# Calculated band gaps of crystals that contain oxygen

We calculated the band gaps of 12 crystals that contain oxygen. The method was PBE, and the program was GPAW 26.7.0. The results are in the table. A prior relaxation with PBEsol supplied the crystal structures. The mean atomic mass in the table followed directly from each formula.

| crystal | structure | band gap (eV) | mean atomic mass (u) |
|---|---|---|---|
| TaBO4 | I4_1/amd | 3.6 | 43 |
| LuYO3 | P6_3/mmc | 3.2 | 62 |
| ScAlGa2O6 | Cm | 3.1 | 31 |
| BaSrTi2O6 | Cm | 2.1 | 42 |
| BiVO4 | I4_1/a | 2.0 | 54 |
| Ca4SbPO | I4mm | 1.1 | 47 |
| AlAgPt3O8 | R3m | 1.1 | 65 |
| SnTeO4 | Cmmm | 0.6 | 52 |
| HfWO5 | Pmm2 | 0.3 | 63 |
| TiNbPb2O6 | P4/mmm | 0.0 | 65 |
| InCd2AsO2 | I4/mmm | 0.0 | 74 |
| Cd3SnO4 | P3m1 | 0.0 | 65 |

- Band gap and mean atomic mass tended to move in opposite directions. A larger band gap usually came with a lower mean atomic mass.
- An exception appeared with LuYO3. Its band gap of 3.2 eV exceeded the 1.1 eV of Ca4SbPO. Its mean atomic mass of 62 u was nonetheless higher than that of Ca4SbPO, which was 47 u.
- Another case went against the trend. We compared TaBO4 with ScAlGa2O6. The band gap was larger for TaBO4 (3.6 eV against 3.1 eV). The mean atomic mass of TaBO4 was higher than that of ScAlGa2O6, though (43 u against 31 u).